### Lattice parameters a of crystals of space group P-6m2 that contain nitrogen

For 7 crystals of space group P-6m2 that contain nitrogen we have calculated the lattice parameters a with rSCAN, using VASP 6.6.1, and the results are collected in the following table. The mean atomic mass needs no calculation of this kind, since the formula determines it.

```
crystal    mean atomic mass (u)   a (Å)
TiNbN2                       42  2.9490
Nb5MoN6                      54  2.9562
HfMoN2                       76  2.9811
TaNb4C2N3                    62  3.0039
HfRuN2                       77  3.0989
ScNbN2Cl2                    39  3.4086
ScNbBr2N2                    54  3.4640
```

For the crystals at hand, the lattice parameter a does not follow the mean atomic mass in any recognisable way. Of all the crystals in the table, ScNbBr2N2 has the largest lattice parameter a, 3.4640 Å, and TiNbN2 the smallest, 2.9490 Å.